Listed here are 8 crystals of space group I4/mmm with their formation energy, density and mean nearest-neighbour distance. The values were calculated with PBE, using VASP. The mean atomic mass is not a calculated result but follows directly from the formula.

```
crystal	formation energy (eV/atom)	density (g/cm³)	mean atomic mass (u)	mean nearest-neighbour distance (Å)
Ta3NbRu4	-0.2902	13.5	130.00	2.726
Hf2Ti3N5	-1.7233	9.0	57.06	2.117
CaMnPb2	-0.0336	7.8	127.35	3.085
Cd3SeS2	-0.4811	6.1	80.05	2.731
BaNi2P2	-0.7900	5.6	63.33	2.480
Sr2AgO4	-1.6108	5.5	49.59	2.157
Sr2CuO4	-1.8001	5.3	43.25	2.108
Na2PdH4	-0.2548	2.8	22.35	1.899
```

No crystal in the table exceeds the mean nearest-neighbour distance of CaMnPb2, which is 3.085 Å, and none falls below that of Na2PdH4, which is 1.899 Å. On the whole, the mean atomic mass is higher where the mean nearest-neighbour distance is larger. One exception is CaMnPb2: its mean nearest-neighbour distance of 3.085 Å is larger than the 2.726 Å of Ta3NbRu4, but its mean atomic mass, 127.35 u, is lower than that of Ta3NbRu4, 130.00 u. Ta3NbRu4 and Cd3SeS2 have almost the same mean nearest-neighbour distance (2.726 Å and 2.731 Å), but their mean atomic masses differ clearly: 130.00 u against 80.05 u.